Calculated values (HSE06@PBE, GPAW 26.7.0) of the band gap and ionisation energy are listed for 10 films that contain boron. Structures: relaxed with PBEsol before these calculations.

| crystal | crystal structure | film | band gap (eV) | ionisation energy (eV) |
|---|---|---|---|---|
| RbBSe3(010) | P2_1/c | 6.1 Å | 2.808 | 4.4 |
| BPC2(110) | P222_1 | 8.6 Å | 0.856 | 5.3 |
| InBAsP(100) | Pmn2_1 | 7.4 Å | 1.766 | 5.5 |
| Al2BSbAs2(100) | Imm2 | 7.8 Å | 1.379 | 5.6 |
| BC2N(110) | P222_1 | 7.7 Å | 1.283 | 5.6 |
| GaBN2(11-20) | R3m | 4.3 Å | 2.047 | 5.9 |
| AlBP2(11-20) | P3m1 | 3.5 Å | 1.910 | 6.0 |
| AlBN2(010) | Pmc2_1 | 10.0 Å | 3.286 | 6.1 |
| Al2B3N5(100) | C2 | 12.5 Å | 4.965 | 6.5 |
| BN(110) | zinc blende | 19.1 Å | 4.014 | 7.6 |

Band gap and ionisation energy mostly rise together: a larger band gap usually means a higher ionisation energy. This does not hold for RbBSe3(010) and Al2BSbAs2(100). The band gap of RbBSe3(010), 2.808 eV, exceeds the 1.379 eV of Al2BSbAs2(100), but the ionisation energy of RbBSe3(010) is lower: 4.4 eV against 5.6 eV.